### Calculated volume per atom, density, minimum optical phonon frequency and maximum zone-centre phonon frequency without LO shift of crystals of two elements

Here we collect 10 crystals of two elements and their volume per atom, density, minimum optical phonon frequency and maximum zone-centre phonon frequency without LO shift. Every value was calculated with r2SCAN, using the unnamed plane-wave code.

<table>
<tr><th>crystal</th><th>volume per atom (Å³)</th><th>density (g/cm³)</th><th>min. optical phonon at Γ (cm⁻¹)</th><th>max. phonon at Γ, no LO shift (cm⁻¹)</th></tr>
<tr><td>SiO2 (P3_221)</td><td>12.621</td><td>2.6</td><td>129</td><td>1163.6</td></tr>
<tr><td>Si3As4 (P6_3/m)</td><td>24.772</td><td>3.7</td><td>-120</td><td>420.1</td></tr>
<tr><td>TiSi (Pnma)</td><td>14.737</td><td>4.3</td><td>174</td><td>464.1</td></tr>
<tr><td>PaCl4 (I4_1/amd)</td><td>27.047</td><td>4.6</td><td>27</td><td>318.4</td></tr>
<tr><td>TiSn (NiAs type)</td><td>22.230</td><td>6.2</td><td>121</td><td>261.0</td></tr>
<tr><td>LiIn3 (Cu3Au type)</td><td>22.952</td><td>6.4</td><td>62</td><td>216.9</td></tr>
<tr><td>Cd4Ni (I4/mmm)</td><td>21.936</td><td>7.7</td><td>49</td><td>193.4</td></tr>
<tr><td>Th3Si2 (P4/mbm)</td><td>25.723</td><td>9.7</td><td>66</td><td>325.2</td></tr>
<tr><td>Pb2Bi (P6/mmm)</td><td>31.264</td><td>11.0</td><td>-41</td><td>73.7</td></tr>
<tr><td>OsRe3 (Pm-3n)</td><td>14.743</td><td>21.1</td><td>61</td><td>254.0</td></tr>
</table>

The minimum optical phonon frequency ranges from -120 cm⁻¹ for Si3As4 up to 174 cm⁻¹ for TiSi. There is a rough trend that the minimum optical phonon frequency is lower where the volume per atom is larger. The trend breaks for Th3Si2 and Cd4Ni. Th3Si2 has a volume per atom of 25.723 Å³ and Cd4Ni one of 21.936 Å³, yet the minimum optical phonon frequency is 66 cm⁻¹ for Th3Si2 and 49 cm⁻¹ for Cd4Ni, so higher for Th3Si2. Where a phonon frequency in the table is negative, read it as imaginary. It tells us the structure isn't stable in this form.